**Films with (001) faces that contain oxygen: minimum direct gap and electron affinity**

Below you will find 16 films with (001) faces that contain oxygen, each with its minimum direct gap and electron affinity as calculated in CP2K 2026.2 with LDA. The structures were not relaxed with the same method. That step had been done with PBE beforehand.

| crystal | crystal structure | film | minimum direct gap (eV) | electron affinity (eV) |
|---|---|---|---|---|
| Na2SO4(001) | Fddd | 9.4 Å | 4.4 | 2.71 |
| ScAlO3(001) | C2/m | 6.4 Å | 3.8 | 2.92 |
| ZrO2(001) | I4_1/amd | 8.1 Å | 3.2 | 3.22 |
| Mg2ZnO3(001) | Immm | 18.2 Å | 1.3 | 3.29 |
| MgTiO3(001) | C2/m | 5.9 Å | 3.4 | 3.63 |
| MgTi2O5(001) | Cmcm | 5.1 Å | 3.0 | 3.72 |
| MgZnO2(001) | I4_1/amd | 8.6 Å | 2.5 | 3.81 |
| NaVO3(001) | C2/c | 8.4 Å | 2.8 | 3.92 |
| Al2O3(001) | C2/m | 5.5 Å | 2.8 | 4.03 |
| ZrTiO4(001) | P2/c | 10.3 Å | 2.2 | 4.30 |
| ScGaO3(001) | C2/m | 17.6 Å | 2.3 | 4.60 |
| TiO2(001) | Pnma | 4.5 Å | 1.9 | 4.64 |
| MgGeO3(001) | C2/m | 17.8 Å | 2.2 | 5.08 |
| KIO4(001) | I4_1/a | 9.7 Å | 2.6 | 5.25 |
| Ti3S2O4(001) | – | 9 Å, S at the surface | 0.6 | 5.67 |
| GaInO3(001) | C2/m | 17.9 Å | 0.4 | 6.52 |

As a rough guide, the crystals whose minimum direct gap is larger are mostly the ones whose electron affinity is smaller. An example that does not fit is KIO4(001), whose minimum direct gap of 2.6 eV is larger than the 1.3 eV of Mg2ZnO3(001), while its electron affinity, at 5.25 eV, is larger than the 3.29 eV of Mg2ZnO3(001). Of the crystals in the table, GaInO3(001) has the largest electron affinity (6.52 eV) and Na2SO4(001) the smallest electron affinity (2.71 eV).